None of the numbers in this table were measured. They are the minimum direct gaps of 14 crystals that contain zinc, computed with LDA in FLEUR. The crystal structures used here had been relaxed beforehand with a different method, rev-vdW-DF2. One column is different in kind: the mean atomic mass is simply worked out from the formula of each crystal.

| crystal | structure | mean atomic mass (u) | minimum direct gap (eV) |
|---|---|---|---|
| ZnGeO2 | P4mm | 43 | 2.044 |
| ZnPtO2 | P4/nmm | 73 | 0.777 |
| Zn2GeTe3 | P3m1 | 98 | 0.921 |
| ZnSnO2 | P4mm | 54 | 1.892 |
| ZnPbSeS | P3m1 | 96 | 0.373 |
| Zn3Se2S | P4/nmm | 64 | 1.474 |
| ZnPbSe2 | P3m1 | 108 | 1.231 |
| ZnPbO2 | P4mm | 76 | 1.798 |
| ZnHgSe2 | P-3m1 | 106 | 0.168 |
| ZnCl2 | R-3m | 45 | 3.961 |
| ZnPbTe2 | P3m1 | 132 | 1.264 |
| ZnGeO2 | P4/nmm | 43 | 2.034 |
| ZnSnO2 | P4/nmm | 54 | 1.504 |
| ZnSnSeS | R3m | 74 | 0.799 |

As a rule of thumb, the minimum direct gap runs against the mean atomic mass here. A crystal whose mean atomic mass is higher mostly has a minimum direct gap that is smaller. The tendency does not hold everywhere. Compared with ZnPtO2, ZnPbTe2 has a higher mean atomic mass (132 u against 73 u) but a larger minimum direct gap (1.264 eV against 0.777 eV).